## Results for crystals that contain bismuth: minimum direct gaps

Values of minimum direct gaps for 9 crystals that contain bismuth are given below. They were calculated with SIESTA at the revPBE level. Before these calculations, all structures had been relaxed with PBEsol. Mean atomic masses are given from the formula and are not calculation results.

```
crystal	minimum direct gap (eV)	mean atomic mass (u)
NaBiS2 (I4_1/amd)	0.94	74
K2CuBiI6 (Fm-3m)	1.19	111
K2AgBiI6 (Fm-3m)	1.54	116
AlBiO3 (I4/mcm)	1.78	57
K2LiBiI6 (Fm-3m)	2.22	106
TaNbBi2O8 (Pm)	2.56	68
Al3BiO6 (R3)	2.81	39
LuAl2BiO6 (P4/mmm)	2.90	53
AlBiO3 (R3c)	3.08	57
```

AlBiO3 (R3c) and NaBiS2 mark the two ends of the minimum direct gap range. The value is 3.08 eV for AlBiO3 (R3c) and 0.94 eV for NaBiS2. In most cases, the crystal with the higher mean atomic mass has the smaller minimum direct gap. Compare K2AgBiI6 with NaBiS2. The mean atomic mass is 116 u for K2AgBiI6 and 74 u for NaBiS2. The minimum direct gap is 1.54 eV for K2AgBiI6 and 0.94 eV for NaBiS2, so K2AgBiI6 has the larger minimum direct gap despite its higher mean atomic mass. The mean minimum direct gap is 2.63 eV for crystals that contain oxygen, of which there are 5. For the rest it is 1.47 eV.

These calculations do not tell us whether each crystal can be made. Some of them exist only on paper.